# Calculated formation energy, estimated Vickers hardness and elastic constant C33 for crystals of space group P3m1

The table below lists the formation energy, estimated Vickers hardness and elastic constant C33 of 8 crystals of space group P3m1, all calculated with PBEsol in the unnamed plane-wave code.

| crystal | formation energy (eV/atom) | estimated Vickers hardness (GPa) | C33 (GPa) |
|---|---|---|---|
| Si4GeC5 | -0.134 | 26.80 | 523.0 |
| Si4SnC5 | 0.045 | 22.81 | 487.6 |
| Al4PN3 | -1.011 | 11.22 | 278.6 |
| Si2Ge3C | 0.395 | 8.68 | 218.9 |
| GaIn5P6 | -0.215 | 5.09 | 140.0 |
| SiGe2Sn3 | 0.068 | 5.05 | 111.0 |
| AlInSbAs | -0.172 | 3.98 | 110.6 |
| GaIn5Sb6 | -0.055 | 3.10 | 87.4 |

There is no evident pattern connecting the elastic constant C33 with the formation energy among these crystals. No crystal here exceeds Si2Ge3C in formation energy, which reaches 0.395 eV/atom, and none falls below Al4PN3, at -1.011 eV/atom. On average, the formation energy is 0.093 eV/atom for the 4 crystals that contain silicon and -0.363 eV/atom for the remaining ones.